Calculations with r2SCAN+D3(BJ), run in VASP 6.6.1, provide the lattice parameter a, formation energy and density of the 8 crystals of space group P312 in the table below. Unlike the other columns, the mean atomic mass comes from the formula alone, not from the calculations.

| crystal | a (Å) | formation energy (eV/atom) | density (g/cm³) | mean atomic mass (u) |
|---|---|---|---|---|
| SnPbBr6 | 7.17 | -1.0550 | 4.65 | 100.7 |
| TiPbBr6 | 7.03 | -1.4190 | 4.59 | 91.8 |
| CaSbAsO6 | 5.05 | -2.0861 | 4.99 | 37.0 |
| BiSbI6 | 7.50 | -0.7172 | 5.30 | 136.5 |
| GaInGe2Te6 | 7.05 | -0.2083 | 5.88 | 109.5 |
| SrBiAsS6 | 6.40 | -0.4448 | 4.10 | 62.7 |
| GePbBr6 | 7.09 | -0.8780 | 4.53 | 94.9 |
| ZrPbBr6 | 7.17 | -1.6074 | 4.60 | 97.2 |

The smallest lattice parameter a belongs to CaSbAsO6 (5.05 Å), the largest lattice parameter a to BiSbI6 (7.50 Å). In most cases, a crystal with a larger lattice parameter a also shows a higher mean atomic mass. Compare ZrPbBr6 with GaInGe2Te6: the lattice parameter a is 7.17 Å for ZrPbBr6 and 7.05 Å for GaInGe2Te6, while the mean atomic mass is 97.2 u and 109.5 u. So the crystal with the larger lattice parameter a here has the lower mean atomic mass.